**Computed volume per atom, minimum optical phonon frequency, maximum zone-centre phonon frequency without LO shift and formation energy for a set of crystals of space group Cm**

The table below lists the volume per atom, minimum optical phonon frequency, maximum zone-centre phonon frequency without LO shift and formation energy of 11 crystals of space group Cm, calculated with PBEsol in the unnamed plane-wave code.

```
crystal,volume per atom (Å³),min. optical phonon at Γ (cm⁻¹),"max. phonon at Γ, no LO shift (cm⁻¹)",formation energy (eV/atom)
SiSnC8,8.14,162.19,1119,0.74
Ti3NbCN3,9.76,182.42,686,-1.55
AlGa2BiO6,11.90,67.48,698,-1.91
ScGa2In3N6,13.80,87.43,644,-0.44
AlGaIn2AsN3,15.36,52.26,643,-0.23
TaNbSb2,20.67,77.38,240,-0.11
ZnGaCuSe3,21.79,57.26,259,-0.51
AlGaIn2P4,22.67,56.20,425,-0.33
Sc3GaP4,24.04,39.00,344,-0.74
Al3In5As4P4,24.65,43.02,402,-0.29
SiSnPb8,38.05,12.84,263,0.33
```

An inverse relation between maximum zone-centre phonon frequency without LO shift and volume per atom is apparent. Crystals whose maximum zone-centre phonon frequency without LO shift is higher generally have a smaller volume per atom, though not in every case. An exception is Al3In5As4P4. Its maximum zone-centre phonon frequency without LO shift (402 cm⁻¹) is higher than that of TaNbSb2 (240 cm⁻¹), yet its volume per atom, 24.65 Å³, is larger than the 20.67 Å³ of TaNbSb2. With maximum zone-centre phonon frequency without LO shift values of 259 cm⁻¹ and 263 cm⁻¹, ZnGaCuSe3 and SiSnPb8 are almost indistinguishable in this respect, whereas their volume per atom values, 21.79 Å³ and 38.05 Å³, are clearly distinct. Of all entries, SiSnC8 has the highest maximum zone-centre phonon frequency without LO shift and TaNbSb2 the lowest maximum zone-centre phonon frequency without LO shift, at 1119 cm⁻¹ and 240 cm⁻¹ respectively.